Using ABINIT 10.8.3 at the G0W0@LDA level, the band gaps were worked out for 11 crystals that contain hafnium, as the table shows. The structures used here had first been relaxed with PBE. Unlike the other columns, the mean atomic mass required no calculation beyond the formula.

```
crystal         structure  mean atomic mass (u)  band gap (eV)
HfSiO4              F-43m                 45.10           7.31
HfO2             P4_2/nmc                 70.16           6.44
HfSnO4              F-43m                 60.20           6.31
ZrHfO4              P-4m2                 55.62           6.07
HfO2               rutile                 70.16           5.86
SrHfO3   cubic perovskite                 62.82           5.71
HfO2             fluorite                 70.16           5.53
CaHfO3   cubic perovskite                 53.31           5.24
HfSnO4               Cmmm                 60.20           3.99
HfTiO4              P-4m2                 48.39           3.95
HfGeO4               Cmmm                 52.52           3.34
```

The band gap ranged from 3.34 eV for HfGeO4 to 7.31 eV for HfSiO4. In this table, the band gap and the mean atomic mass showed no clear relation to each other.